### Table of formation energy and mean nearest-neighbour distance for crystals that contain tin

PBE+rVV10L calculations in VASP supplied the formation energy and mean nearest-neighbour distance of the 9 crystals that contain tin in the following table. Only the mean atomic mass is not a computed value. It is given by the formula of each crystal.

```
crystal           formation energy (eV/atom)  mean atomic mass (u)  mean nearest-neighbour distance (Å)
SnC (wurtzite)                          0.73                    65                                2.197
Si3Ge4Sn (P-43m)                        0.07                    62                                2.470
TiSn2S6 (P-3m1)                        -0.75                    53                                2.537
PtSnSe4 (P3m1)                         -0.36                   105                                2.633
Cu3Sn (P6_3/mmc)                       -0.02                    77                                2.637
Hf3Ge4Sn (P-43m)                        0.39                   118                                2.654
TiSn2Se6 (P-3m1)                       -0.58                    84                                2.681
IrSn2 (fluorite)                       -0.33                   143                                2.771
SnPb3Se4 (Pm-3m)                       -0.54                   132                                3.066
```

The mean nearest-neighbour distance and the mean atomic mass broadly go together: crystals whose mean nearest-neighbour distance is larger mostly have a higher mean atomic mass. TiSn2S6 and SnC do not fit the pattern. With 2.537 Å, TiSn2S6 has a larger mean nearest-neighbour distance than SnC with 2.197 Å, yet the mean atomic mass of TiSn2S6 (53 u) is lower than that of SnC (65 u). Cu3Sn and Hf3Ge4Sn have almost the same mean nearest-neighbour distance (2.637 Å and 2.654 Å) but a clearly different mean atomic mass (77 u and 118 u).